**The Fermi velocities of crystals that contain oxygen**

The following table holds results for 10 crystals that contain oxygen, namely their Fermi velocities. These were computed with LDA in Elk 10.4.9. Before these calculations, the structures had been relaxed with a different method, PBE. The mean atomic mass in the table is not a result of the calculations. It follows directly from the chemical formula.

| crystal | structure | mean atomic mass (u) | mean Fermi velocity (×10⁵ m/s) |
|---|---|---|---|
| CaCoO2 | P4/mmm | 33 | 2.8 |
| CaCuO2 | P4/mmm | 34 | 6.4 |
| CuO | P4_2/mmc | 40 | 2.9 |
| LiInO | P4/mmm | 46 | 7.0 |
| NaInO | P4/mmm | 51 | 5.2 |
| Ag2O | CdI2 type | 77 | 3.6 |
| InAgO | P4/mmm | 80 | 6.6 |
| EuO | rock salt | 84 | 1.4 |
| YPbPO | P4/mmm | 86 | 5.6 |
| InAuO | P4/mmm | 109 | 5.1 |

At 7.0 ×10⁵ m/s, the Fermi velocity of LiInO is the highest in this set, while EuO has the lowest Fermi velocity, 1.4 ×10⁵ m/s. Knowing the mean atomic mass of a crystal in this set says little about its Fermi velocity. Taken together, the 4 crystals in the table that contain indium have a mean Fermi velocity of 6.0 ×10⁵ m/s. For the other crystals, the mean is 3.8 ×10⁵ m/s.